### Distance to the site's neighbours, maximum gap near the Fermi level and change in volume per atom in chlorine-doped crystals that contain sulfur

Here we compare 9 chlorine-doped crystals that contain sulfur. We calculate their distance to the site's neighbours, maximum gap near the Fermi level and change in volume per atom with PBE+D3(BJ), using GPAW 26.7.0.

| crystal | crystal structure | defect | mean distance to neighbours (Å) | max. gap near the Fermi level (eV) | change in volume (%) |
|---|---|---|---|---|---|
| W3MoSe4S4 | P-6m2 | Cl-doped, cell of 36 atoms | 2.48 | 0.47 | −0.6 |
| W2SeS3 | R3m | Cl-doped, cell of 24 atoms | 2.54 | 0.52 | 0.2 |
| WSeS | P-6m2 | Cl-doped, cell of 24 atoms | 2.53 | 0.53 | 0.3 |
| WS2 | P6_3/mmc | Cl-doped, cell of 24 atoms | 2.51 | 0.59 | −0.2 |
| ZrHf2S6 | P-3m1 | Cl-doped, cell of 36 atoms | 2.66 | 0.68 | −0.1 |
| GaInSeS | Cm | Cl-doped, cell of 36 atoms | 2.76 | 0.72 | −2.3 |
| GaS | P6_3/mmc | Cl-doped, cell of 32 atoms | 2.59 | 0.89 | 0.3 |
| HfS2 | CdI2 type | Cl-doped, cell of 27 atoms | 2.67 | 0.98 | −0.2 |
| BiSI | Pnma | Cl-doped, cell of 24 atoms | 2.89 | 1.57 | 0.1 |

Here the distance to the site's neighbours gives no clear guide to the change in volume per atom.